For 9 point defects in crystals that contain oxygen we computed the maximum gap near the Fermi level, substitution energy and change in volume per atom with PBEsol in VASP, and the results are collected in the table.

| crystal | crystal structure | defect | max. gap near the Fermi level (eV) | substitution energy (eV) | change in volume (%) |
|---|---|---|---|---|---|
| LiAg3O2 | Ibam | Zn-doped, cell of 24 atoms | 0.37 | 1.796 | 2.408 |
| BaSnO3 | cubic perovskite | Y-doped, cell of 35 atoms | 1.02 | −0.135 | 1.156 |
| InGaZnO4 | R3m | Bi-doped, cell of 28 atoms | 1.11 | 2.556 | 5.489 |
| SiGeSn2O8 | Cmmm | In-doped, cell of 24 atoms | 1.51 | 2.085 | 1.465 |
| Na3ClO | Pm-3m | Pb-doped, cell of 40 atoms | 1.53 | 2.758 | 3.246 |
| KNaTaNbO6 | Pmmm | Ti-doped, cell of 40 atoms | 1.81 | 1.393 | −0.555 |
| BaSr2Ti3O9 | P-3m1 | Nb-doped, cell of 30 atoms | 1.99 | 1.008 | 1.604 |
| LaAl2BiO6 | R32 | Zr-doped, cell of 40 atoms | 3.14 | −3.194 | −0.693 |
| Al3GaO6 | R3 | W-doped, cell of 40 atoms | 3.56 | 6.758 | 2.588 |

Crystals with a larger change in volume per atom tend to have a higher substitution energy as well, though this is not a strict rule. The tendency does not hold for Bi-doped InGaZnO4 and W-doped Al3GaO6. The change in volume per atom of Bi-doped InGaZnO4 is larger, 5.489 % compared with 2.588 %, but its substitution energy, 2.556 eV, is lower than that of W-doped Al3GaO6, 6.758 eV. The defect energies are for neutral defects, with atoms exchanged with the pure elements.